# Crystals that contain phosphorus: transverse speed of sound and formation energy

For 8 crystals that contain phosphorus, transverse speed of sound and formation energy were calculated with SevenNet-0 in SevenNet 0.13.0, and the table gives the results.

```
crystal	transverse speed of sound (km/s)	formation energy (eV/atom)
LaYP2O8 (I-4m2)	3.082	-3.05
Si2P2S (Cmc2_1)	3.064	-0.31
TaNb5As2P4 (Imm2)	2.869	-0.83
MoP2 (C2/m)	2.742	-0.60
Al4SbAs2P (R3m)	2.735	-0.42
TaNbWP3 (Amm2)	2.614	-0.77
AlGaSbP (Pm)	2.285	-0.29
In6SbAsP4 (C222)	2.016	-0.18
```

Where the transverse speed of sound is higher, the formation energy is mostly lower. An exception is Si2P2S. Its transverse speed of sound, 3.064 km/s, is higher than that of TaNbWP3, 2.614 km/s, but its formation energy, -0.31 eV/atom, is higher than the -0.77 eV/atom of TaNbWP3. At the ends of the transverse speed of sound range stand In6SbAsP4, with 2.016 km/s, and LaYP2O8, with 3.082 km/s. Averaged over the 3 crystals that contain antimony, the transverse speed of sound is 2.345 km/s, against 2.874 km/s for the rest.

These calculations do not show whether all of these crystals can be made, and some exist only on paper.